# Computed density, band gap and lattice parameter b of crystals of space group P2_1/m that contain sulfur

For 12 crystals of space group P2_1/m that contain sulfur, the density, band gap and lattice parameter b listed in the table are results of calculations carried out with the unnamed code at the r2SCAN level.

\begin{tabular}{lrrr}
\hline
crystal & density (g/cm³) & band gap (eV) & b (Å) \\
\hline
GeSO3 & 3.2 & 3.81 & 5.24 \\
LiSbS2 & 3.6 & 0.49 & 5.48 \\
SrSO3 & 3.9 & 4.93 & 5.27 \\
BaSO3 & 4.4 & 4.84 & 5.50 \\
In6S7 & 5.0 & 0.46 & 3.91 \\
CdSO3 & 5.1 & 3.00 & 5.17 \\
In3BiS6 & 5.1 & 1.99 & 3.89 \\
HfTiS4 & 5.2 & 0.95 & 3.71 \\
HfVS4 & 5.4 & 0.00 & 3.63 \\
InBiS2 & 6.2 & 0.00 & 3.76 \\
PbSO3 & 6.5 & 3.74 & 5.35 \\
Th2P2SeS & 7.8 & 0.00 & 4.04 \\
\hline
\end{tabular}

At one end of the range of lattice parameters b stands BaSO3 with 5.50 Å, at the other HfVS4 with 3.63 Å. The data suggest that the band gap is generally larger in crystals whose lattice parameter b is larger. A counterexample is provided by Th2P2SeS, whose lattice parameter b is larger than that of HfTiS4 (4.04 Å against 3.71 Å) while its band gap is smaller (0.00 eV against 0.95 eV). With almost matching lattice parameters b of 5.48 Å and 5.50 Å, LiSbS2 and BaSO3 nonetheless differ distinctly in band gap (0.49 eV versus 4.84 eV). A mean lattice parameter b of 5.31 Å is found for the 5 crystals that contain oxygen, whereas the others reach an average of 4.06 Å.